Crystals of space group P-3m1: formation energy, lattice parameter a and density of states near the Fermi level

The table below gives the formation energy, lattice parameter a and density of states near the Fermi level of 9 crystals of space group P-3m1, calculated with PBE+D3(BJ) in VASP.

```
crystal     formation energy (eV/atom)  a (Å)  DOS within 0.2 eV of the Fermi level (states/eV per atom)
Ti3AgSe6                        -0.960   3.53                                                       0.45
TiPtSe4                         -0.724   3.64                                                       0.29
LiTi3Se6                        -1.191   3.51                                                       0.42
TiNb2Se2S4                      -1.125   3.37                                                       0.49
PtSnTe4                         -0.273   4.12                                                       0.47
HfPtSe4                         -0.846   3.72                                                       0.13
ZrPtSe4                         -0.854   3.73                                                       0.18
TiSn2Te6                        -0.276   3.97                                                       0.58
ZnAg2SiO4                       -1.001   2.83                                                       0.47
```

Of all entries, HfPtSe4 shows the lowest density of states near the Fermi level, 0.13 states/eV per atom, while TiSn2Te6 shows the highest, 0.58 states/eV per atom. The density of states near the Fermi level does not follow the lattice parameter a in any clear way across this set.